Calculated mean nearest-neighbour distance, c-axis lattice thermal conductivity at 300 K and density of crystals that contain gallium

Here we compare 7 crystals that contain gallium. For each one the table gives the mean nearest-neighbour distance, c-axis lattice thermal conductivity at 300 K and density. The values come from PET-MAD-S 1.6 calculations in UPET.

```
crystal            mean nearest-neighbour distance (Å)  c-axis lattice thermal conductivity at 300 K (W/(m K))  density (g/cm³)
ScGa2InN4 (R-3m)                                2.1740                                                    3.88             6.93
Ga3AlN4 (R-3m)                                  2.0776                                                    8.20             6.68
GaAlN2 (R-3m)                                   2.0474                                                    9.19             5.90
Al2GaIn2Sb5 (R3m)                               2.7068                                                    9.32             5.07
LiGaSe2 (I-42d)                                 2.4500                                                   11.69             4.16
Al2GaInP4 (R3m)                                 2.3824                                                   13.16             3.47
Ga2BAs3 (I-4m2)                                 2.2966                                                   26.97             5.34
```

The c-axis lattice thermal conductivity at 300 K and the density tend to move in opposite directions. A higher c-axis lattice thermal conductivity at 300 K usually goes with a lower density. An exception is Ga2BAs3 against LiGaSe2: Ga2BAs3 has the higher c-axis lattice thermal conductivity at 300 K of the two (26.97 W/(m K) against 11.69 W/(m K)), yet its density of 5.34 g/cm³ is higher than that of LiGaSe2 (4.16 g/cm³).

The 3 crystals that contain nitrogen have a mean density of 6.50 g/cm³. The others have a mean of 4.51 g/cm³. ScGa2InN4 has the highest density in the table, at 6.93 g/cm³. Al2GaInP4 has the lowest, at 3.47 g/cm³.